The change in volume per atom, density of states near the Fermi level and distance to the site's neighbours of 9 point defects in crystals that contain chromium were calculated with PBEsol in GPAW 26.7.0, and the results are collected in the following table.

| crystal | crystal structure | defect | change in volume (%) | DOS within 0.4 eV of the Fermi level (states/eV per atom) | mean distance to neighbours (Å) |
|---|---|---|---|---|---|
| CrAlMo | I4mm | 11.1% Si | -0.91 | 0.76 | 2.79 |
| ScCrC2 | P6_3/mmc | O-doped, cell of 32 atoms | -0.37 | 0.50 | 2.07 |
| HfCrFe2 | P4/mmm | 12.5% Zr | 0.10 | 1.24 | 2.79 |
| Cr3Si | Pm-3n | 12.5% Zn | 0.37 | 0.67 | 2.52 |
| CrWCN | Pmm2 | 25% V | 0.88 | 0.35 | 2.10 |
| Cr | bcc | 3.12% Ti | 0.98 | 0.69 | 2.49 |
| CrAlCo2 | Heusler | Mo-doped, cell of 32 atoms | 1.41 | 0.84 | 2.46 |
| CrB4 | Immm | 25% V | 1.51 | 0.19 | 2.17 |
| TiCr3Al2C2 | P3m1 | 16.7% Nb | 4.11 | 0.68 | 2.15 |

Taking the 3 crystals that contain carbon as one group, we find a mean distance to the site's neighbours of 2.11 Å, and for all other crystals 2.54 Å. The density of states near the Fermi level and the distance to the site's neighbours tend to rise together: where the density of states near the Fermi level is higher, the distance to the site's neighbours is usually larger too.

One exception is O-doped ScCrC2 compared with CrB4 with 25% V. Its density of states near the Fermi level of 0.50 states/eV per atom exceeds the 0.19 states/eV per atom of CrB4 with 25% V, while its distance to the site's neighbours of 2.07 Å is smaller than the 2.17 Å of CrB4 with 25% V. A second exception appears when Mo-doped CrAlCo2 is compared with Cr3Si with 12.5% Zn. Mo-doped CrAlCo2 has the higher density of states near the Fermi level (0.84 states/eV per atom against 0.67 states/eV per atom), yet its distance to the site's neighbours of 2.46 Å is smaller than the 2.52 Å found for Cr3Si with 12.5% Zn.